Films that contain copper: calculated work function and density of states near the Fermi level

For 7 films that contain copper, the work function and density of states near the Fermi level were determined by calculation. The method was PBE and the code was CP2K. Prior to these calculations, all structures were relaxed using LDA.

<table>
<tr><th>crystal</th><th>crystal structure</th><th>film</th><th>work function (eV)</th><th>DOS within 0.2 eV of the Fermi level (states/eV per atom)</th></tr>
<tr><td>Cd3CuO4(110)</td><td>–</td><td>14 Å, Cu at the surface</td><td>5.487</td><td>0.3</td></tr>
<tr><td>CrCuSe2(11-20)</td><td>R3m</td><td>3.6 Å</td><td>4.633</td><td>0.4</td></tr>
<tr><td>CuAgF4(001)</td><td>P2_1/c</td><td>8.0 Å</td><td>6.481</td><td>0.4</td></tr>
<tr><td>CuPtSn2(10-10)</td><td>P-3m1</td><td>10.6 Å</td><td>4.385</td><td>0.5</td></tr>
<tr><td>CuO(101)</td><td>P4_2/mmc</td><td>10.0 Å</td><td>5.395</td><td>0.6</td></tr>
<tr><td>Al2CoCu(010)</td><td>Cmmm</td><td>14.0 Å</td><td>4.385</td><td>0.7</td></tr>
<tr><td>Hf2Cu(110)</td><td>I4/mmm</td><td>11.0 Å</td><td>4.032</td><td>0.9</td></tr>
</table>

CuAgF4(001) shows the largest work function of the set (6.481 eV). At the other end lies Hf2Cu(110), with 4.032 eV. In broad terms, the density of states near the Fermi level tends to be lower where the work function is larger. Comparing CuAgF4(001) with Cd3CuO4(110) illustrates a departure from the trend. With a work function of 6.481 eV against 5.487 eV, CuAgF4(001) might be expected to follow the pattern, yet its density of states near the Fermi level of 0.4 states/eV per atom is higher than the 0.3 states/eV per atom found for Cd3CuO4(110). The work function of Cd3CuO4(110) (5.487 eV) is very close to that of CuO(101) (5.395 eV), whereas their densities of states near the Fermi level are distinctly different, at 0.3 states/eV per atom and 0.6 states/eV per atom respectively.